# A table of crystals of space group I-4m2 with their density and volume per atom

Below are the density and volume per atom of 11 crystals of space group I-4m2. We calculated them with r2SCAN, using the unnamed code. Mean atomic mass comes from the chemical formula alone. No calculation was needed for it.

| crystal | density (g/cm³) | volume per atom (Å³) | mean atomic mass (u) |
|---|---|---|---|
| ScGeBiTe4 | 6.2 | 31.8 | 119.6 |
| Hf2TiNbN4 | 10.5 | 10.9 | 69.2 |
| In2CuAsS2 | 5.1 | 23.5 | 72.0 |
| Hf2SiSnO8 | 7.3 | 11.9 | 52.6 |
| ZrTaV4 | 8.4 | 15.7 | 79.3 |
| RbCuAgBr4 | 3.9 | 34.9 | 82.4 |
| GeSn3C2 | 6.3 | 19.8 | 75.5 |
| CuPtTeS | 9.5 | 18.3 | 104.6 |
| Zn2CdTe3 | 5.6 | 30.7 | 104.3 |
| LaTa2CuO7 | 7.7 | 13.2 | 61.5 |
| PbBi2Te4 | 7.4 | 36.5 | 162.2 |

Here volume per atom and mean atomic mass mostly rise together. A larger volume per atom usually comes with a higher mean atomic mass. In2CuAsS2 is an exception. Its volume per atom is larger than that of ZrTaV4 (23.5 Å³ against 15.7 Å³). Yet its mean atomic mass is lower: 72.0 u against 79.3 u. Take the averages. The 4 crystals that contain tellurium come to 29.3 Å³ in volume per atom, and the rest to 18.6 Å³.